For this exercise, 9 crystals that contain germanium were calculated with PBE in GPAW, and the table gives their mean nearest-neighbour distance and density. No calculation is needed for the mean atomic mass, which is determined by the formula alone.

| crystal | structure | mean nearest-neighbour distance (Å) | mean atomic mass (u) | density (g/cm³) |
|---|---|---|---|---|
| ScGeSnSb3Te8 | Pm | 2.9468 | 115.9 | 5.968 |
| Ge2Pb | P-6m2 | 2.5997 | 117.5 | 6.539 |
| TiTaSiGe | Pmmn | 2.5803 | 82.4 | 8.579 |
| Ge11Sn | P3m1 | 2.5171 | 76.5 | 5.098 |
| Si3Ge8Sn2Pb | Cm | 2.5036 | 79.3 | 5.103 |
| TaSiGe2 | P-4m2 | 2.4763 | 88.6 | 6.120 |
| Si3Ge7C2 | Cm | 2.2124 | 51.4 | 4.565 |
| Si3Ge3SnC | R3m | 2.2069 | 54.1 | 4.447 |
| SiGeO4 | P2_12_12 | 1.8278 | 27.5 | 5.212 |

- On the whole, a higher mean atomic mass goes with a higher density in this table.
- Not every pair follows this. Although ScGeSnSb3Te8 has a higher mean atomic mass than TiTaSiGe (115.9 u against 82.4 u), its density is lower (5.968 g/cm³ against 8.579 g/cm³).
- Although the atoms of ScGeSnSb3Te8 are heavier, it is the less dense of the two. The reason is that they take up more room: 32.24 Å³ per atom against 15.95 Å³ for TiTaSiGe.
- The highest density in the table is that of TiTaSiGe, at 8.579 g/cm³. At the other end stands Si3Ge3SnC, with 4.447 g/cm³.